**Point defects in crystals that contain antimony and their calculated maximum gap near the Fermi level and maximum atomic spin moment**

The following table summarises the maximum gap near the Fermi level and maximum atomic spin moment of 10 point defects in crystals that contain antimony, each calculated with HSE06 as implemented in VASP. We did not relax the structures again. They had already been relaxed with PBE.

```json
[
  {"crystal": "Al5Sb2As2P", "crystal structure": "Cm", "defect": "S-doped, cell of 30 atoms", "max. gap near the Fermi level (eV)": 1.26, "max. spin moment of an atom (μB)": 0.04},
  {"crystal": "NaSbSeS", "crystal structure": "R3m", "defect": "H interstitial, cell of 29 atoms", "max. gap near the Fermi level (eV)": 1.13, "max. spin moment of an atom (μB)": 0.06},
  {"crystal": "AlSb", "crystal structure": "zinc blende", "defect": "Al vacancy, cell of 31 atoms", "max. gap near the Fermi level (eV)": 1.07, "max. spin moment of an atom (μB)": 0.23},
  {"crystal": "Al3Sb2As", "crystal structure": "Imm2", "defect": "Al-on-Sb antisite, −1% biaxial strain in the (001) plane, cell of 30 atoms", "max. gap near the Fermi level (eV)": 1.01, "max. spin moment of an atom (μB)": 0.03},
  {"crystal": "Sb2TeSe2", "crystal structure": "–", "defect": "14.3% As, sheet", "max. gap near the Fermi level (eV)": 0.88, "max. spin moment of an atom (μB)": 0.09},
  {"crystal": "Ga4SbAs3", "crystal structure": "P-43m", "defect": "Sb vacancy, cell of 31 atoms", "max. gap near the Fermi level (eV)": 0.70, "max. spin moment of an atom (μB)": 0.03},
  {"crystal": "Sb2Te3", "crystal structure": "–", "defect": "Te-on-Sb antisite, sheet, cell of 35 atoms", "max. gap near the Fermi level (eV)": 0.63, "max. spin moment of an atom (μB)": 0.11},
  {"crystal": "InSb", "crystal structure": "zinc blende", "defect": "Sb vacancy, cell of 31 atoms", "max. gap near the Fermi level (eV)": 0.49, "max. spin moment of an atom (μB)": 0.03},
  {"crystal": "AlInSbAs", "crystal structure": "Pmm2", "defect": "Sb-on-Al antisite, cell of 32 atoms", "max. gap near the Fermi level (eV)": 0.41, "max. spin moment of an atom (μB)": 0.00},
  {"crystal": "Mn2BiSbO6", "crystal structure": "R3", "defect": "Pt-doped, cell of 30 atoms", "max. gap near the Fermi level (eV)": 0.33, "max. spin moment of an atom (μB)": 4.38}
]
```

Knowing the maximum atomic spin moment of a crystal in this set tells one little about its maximum gap near the Fermi level. Among the crystals in the table, Pt-doped Mn2BiSbO6 has the largest maximum atomic spin moment (4.38 μB) and the Sb-on-Al antisite in AlInSbAs has the smallest maximum atomic spin moment (0.00 μB).